Crystals with the zinc-blende structure compared by elastic constant C44, lattice parameter a and elastic constant C12

The table lists the elastic constant C44, lattice parameter a and elastic constant C12 of 7 crystals with the zinc-blende structure, which we calculate with PET-MAD-S 1.6+D3(BJ) in UPET.

```
crystal  C44 (GPa)  a (Å)  C12 (GPa)
GeC         197.77   4.55        115
GaP          65.94   5.42         58
ZnS          48.57   5.36         64
ZnSe         41.55   5.63         51
ZnTe         32.96   6.07         40
CdTe         16.22   6.51         36
HgTe         15.29   6.54         38
```

HgTe has the largest lattice parameter a in the table (6.54 Å), and GeC has the smallest lattice parameter a (4.55 Å). Crystals with a larger lattice parameter a tend to have a lower elastic constant C44, although the trend is not strict. GaP departs from this trend: its lattice parameter a is larger than that of ZnS (5.42 Å against 5.36 Å), yet its elastic constant C44 is higher (65.94 GPa against 48.57 GPa).